For 13 crystals of three elements, the volume per atom and maximum atomic spin moment were calculated with PBE using VASP, and the results are collected in the table below.

```
crystal              volume per atom (Å³)  max. spin moment of an atom (μB)
Ta3Ni4B7 (Cmcm)                       9.4                              0.00
Rb3NiPb4 (Pmmn)                      41.1                              0.00
LiLa2Ni2 (P4/mbm)                    22.2                              0.00
YCrB2 (P6_3/mmc)                     13.2                              0.00
Sc6Co16Si7 (Fm-3m)                   12.7                              0.45
Al3Co2Cu (C2/m)                      12.7                              0.58
Al5Co12Re12 (I-43m)                  13.5                              0.74
Co20W3B6 (Fm-3m)                      9.9                              0.92
Y2FeSi3 (P6_3/mmc)                   18.6                              1.54
TiAl4Fe15 (P4/mmm)                   12.2                              2.36
Rb6FeSb3 (P2_1/m)                    41.3                              2.76
MnZn5O6 (P3m1)                       12.6                              4.32
YbMnO2 (R-3m)                        12.0                              4.44
```

The largest volume per atom in the table belongs to Rb6FeSb3 (41.3 Å³). The smallest volume per atom belongs to Ta3Ni4B7 (9.4 Å³). Within this set, knowing the volume per atom of a crystal says little about its maximum atomic spin moment. Although the volume per atom of Sc6Co16Si7 (12.7 Å³) is close to that of MnZn5O6 (12.6 Å³), their maximum atomic spin moments differ markedly: 0.45 μB against 4.32 μB. PBE usually gives volumes slightly larger than measured, and so densities slightly too low.